# Survey of band gaps in crystals that contain nitrogen

For this screening we calculated the band gaps of 14 crystals that contain nitrogen using PBEsol+D3(BJ) as implemented in GPAW, and the results are collected in the table. The crystal structures were relaxed beforehand with PBEsol. The mean atomic mass listed for each crystal is fixed by its formula and is not an outcome of the calculations.

| crystal | structure | mean atomic mass (u) | band gap (eV) |
|---|---|---|---|
| ZnSnN2 | Pna2_1 | 53.0 | 0.208 |
| Ge3N4 | P6_3/m | 39.1 | 2.110 |
| LiNO3 | R-3c | 13.8 | 3.064 |
| Si3Ge3N8 | Cc | 29.6 | 3.301 |
| MgBe2N2 | P-3m1 | 14.1 | 4.159 |
| Si2GeN4 | Imma | 26.4 | 1.853 |
| Ca2CdN2 | I4/mmm | 44.1 | 0.000 |
| AlGaInN3 | Cm | 42.3 | 1.281 |
| ZnSiN2 | P3m1 | 30.4 | 0.676 |
| AlGa5PN5 | P3m1 | 39.7 | 0.000 |
| AlGa2N3 | Cm | 34.7 | 2.488 |
| GaInN2 | R3m | 53.1 | 0.209 |
| Ca4ZnCdN4 | Cmmm | 39.4 | 0.326 |
| Al3P2N | Cmc2_1 | 26.2 | 1.797 |

The mean atomic mass hardly separates Ge3N4 from AlGa5PN5 (39.1 u against 39.7 u), while the band gap does, at 2.110 eV and 0.000 eV. Crystals with a higher mean atomic mass mostly have a smaller band gap, though the trend is not strict. Not every crystal fits, though. AlGa2N3 has a mean atomic mass of 34.7 u against 26.2 u for Al3P2N, but its band gap, at 2.488 eV, is larger than the 1.797 eV of Al3P2N. GaInN2 does not follow the tendency either. Its mean atomic mass of 53.1 u is higher than the 39.7 u of AlGa5PN5, while its band gap of 0.209 eV is larger than that of AlGa5PN5, which is 0.000 eV. Splitting the table helps here: crystals that contain zinc (3 of them) average 0.403 eV in band gap, the remaining ones 1.842 eV.